Crystals that contain bromine: volume per atom, formation energy and density

For 14 crystals that contain bromine, the table gives the volume per atom, formation energy and density as calculated with MACE-MPA-0. The calculations were run in MACE 0.3.16. Unlike the other columns, the mean atomic mass was not calculated but taken from the formula.

\begin{tabular}{lrrrrr}
\hline
crystal & structure & mean atomic mass (u) & volume per atom (Å³) & formation energy (eV/atom) & density (g/cm³) \\
\hline
La2B4BrClO8 & P1 & 35.28 & 14.3 & -2.852 & 4.1 \\
LiMgHBr2 & P2/m & 38.41 & 20.7 & -1.125 & 3.1 \\
RbCuAgBr4 & P4\_2/mmc & 82.36 & 36.2 & -0.817 & 3.8 \\
Li3YBr6 & Fm-3m & 58.91 & 33.2 & -1.550 & 2.9 \\
NdBi2BrO4 & P4/mmm & 88.26 & 18.6 & -2.116 & 7.9 \\
RbKSeBr6 & P4/nmm & 75.88 & 35.2 & -1.075 & 3.6 \\
Cs2Cd2I5Br & I4/mmm & 120.50 & 43.0 & -1.146 & 4.7 \\
CsPbBrCl2 & P4/mmm & 98.18 & 39.9 & -1.581 & 4.1 \\
CsSnBr3 & Pnma & 98.27 & 39.5 & -1.385 & 4.1 \\
SrCaBr2Cl2 & R3m & 59.73 & 29.9 & -2.366 & 3.3 \\
K3I2Br & P-3m1 & 75.17 & 43.3 & -1.708 & 2.9 \\
LaYBr6 & P-6 & 88.41 & 33.3 & -2.105 & 4.4 \\
CsPbI2Br & P4/mmm & 134.76 & 49.6 & -1.263 & 4.5 \\
K2Na2Br2O & I4/mmm & 42.85 & 28.7 & -1.500 & 2.5 \\
\hline
\end{tabular}

Crystals with a higher mean atomic mass mostly have a higher density as well. This does not hold for K3I2Br and La2B4BrClO8. Although K3I2Br has a higher mean atomic mass, 75.17 u against 35.28 u, its density of 2.9 g/cm³ is lower than the 4.1 g/cm³ of La2B4BrClO8. Although the atoms of K3I2Br are heavier than those of La2B4BrClO8, K3I2Br has the lower density. The reason is the volume per atom, which is 43.3 Å³ for K3I2Br and 14.3 Å³ for La2B4BrClO8. Although NdBi2BrO4 and LaYBr6 are close in mean atomic mass (88.26 u against 88.41 u), their densities are well apart, at 7.9 g/cm³ and 4.4 g/cm³.

Keep in mind that these calculations say nothing about whether each crystal can actually be made. Some of them are known only on paper.